## Electron affinity, ionisation energy and mean nearest-neighbour distance in films that contain barium

The table lists electron affinity, ionisation energy and mean nearest-neighbour distance for 6 films that contain barium. All values were calculated with PBEsol in the unnamed plane-wave code.

```
crystal           crystal structure                     film  electron affinity (eV)  ionisation energy (eV)  mean nearest-neighbour distance (Å)
Ba2Sn3O8(110)                  C2/m                   17.1 Å                   2.983                     5.0                                 2.13
BaCd2As2(10-11)               P-3m1                    6.9 Å                   3.628                     4.2                                 2.72
BaAgSeF(100)                 P4/nmm                    8.6 Å                   2.526                     3.8                                 2.56
Ba2SrS3(100)                      –  11 Å, Ba at the surface                   2.120                     3.8                                 2.98
BaSrCa2Sb2O(100)               I4mm                    9.6 Å                   2.180                     2.6                                 2.72
Ba4P2O(110)                    Cmce                   13.0 Å                   1.458                     2.4                                 2.77
```

Of all entries, Ba2Sn3O8(110) shows the highest ionisation energy (5.0 eV) and Ba4P2O(110) the lowest (2.4 eV). Mostly, the ionisation energy is higher in crystals whose electron affinity is larger. Against the trend, BaCd2As2(10-11) has a larger electron affinity than Ba2Sn3O8(110), 3.628 eV against 2.983 eV, and an ionisation energy that is lower, 4.2 eV against 5.0 eV.